Calculated Fermi velocity and mean nearest-neighbour distance of crystals with the fluorite structure

The table below lists the Fermi velocity and mean nearest-neighbour distance of 11 crystals with the fluorite structure, and every value in it was calculated with PBE in Quantum ESPRESSO 7.5.

```
crystal  mean Fermi velocity (×10⁵ m/s)  mean nearest-neighbour distance (Å)
CuRu2                             3.396                                 2.45
CoCu2                             1.594                                 2.39
VO2                               1.403                                 2.06
AlMo2                             3.321                                 2.58
HfH2                              2.803                                 2.05
FeSi2                             4.170                                 2.33
BiO2                              2.590                                 2.39
TiH2                              1.897                                 1.91
ZrH2                              2.558                                 2.08
PO2                               4.743                                 2.07
ScCl2                             1.121                                 2.77
```

Of all the crystals listed, ScCl2 has the largest mean nearest-neighbour distance (2.77 Å) and TiH2 the smallest (1.91 Å). It is worth checking whether the mean nearest-neighbour distance and the Fermi velocity are related, but in this table there is no clear connection between them.